# Crystals that contain boron: formation energy, density and mean nearest-neighbour distance from calculation

This table reports the formation energy, density and mean nearest-neighbour distance of 11 crystals that contain boron, calculated with r2SCAN+D4 using the unnamed code. The mean atomic mass is not a calculated result but follows directly from the chemical formula.

| crystal | formation energy (eV/atom) | mean atomic mass (u) | density (g/cm³) | mean nearest-neighbour distance (Å) |
|---|---|---|---|---|
| B3PN2 (Cmc2_1) | -0.636 | 15.24 | 3.3 | 1.653 |
| B2PN (P-6m2) | 0.123 | 16.65 | 2.1 | 1.679 |
| B2PN (Pmn2_1) | -0.394 | 16.65 | 3.2 | 1.677 |
| SiBPN4 (R3) | -0.992 | 17.99 | 2.6 | 1.492 |
| B3P2N (Cmc2_1) | -0.476 | 18.06 | 3.2 | 1.711 |
| B6P5N (P31m) | -0.448 | 19.48 | 3.1 | 1.796 |
| BP (zinc blende) | -0.505 | 20.89 | 3.0 | 1.957 |
| GaBPN (P-6m2) | -0.154 | 31.38 | 3.2 | 1.839 |
| GaBAsN (P-6m2) | 0.077 | 42.37 | 4.0 | 1.886 |
| GaBSbN (P-6m2) | 0.584 | 54.08 | 4.7 | 2.009 |
| InAg2BS4 (I-4) | -0.511 | 58.70 | 4.9 | 2.158 |

Crystals with a larger mean nearest-neighbour distance tend to have a higher mean atomic mass as well. Compared with SiBPN4, B2PN (P-6m2) has a larger mean nearest-neighbour distance (1.679 Å vs. 1.492 Å) and still a lower mean atomic mass (16.65 u vs. 17.99 u), contrary to the trend. Each step down the group in GaBPN 1.839 Å, GaBAsN 1.886 Å, GaBSbN 2.009 Å is accompanied by an increase in the mean nearest-neighbour distance. Of all entries, SiBPN4 has the smallest mean nearest-neighbour distance at 1.492 Å, whereas InAg2BS4 reaches 2.158 Å, the largest mean nearest-neighbour distance listed.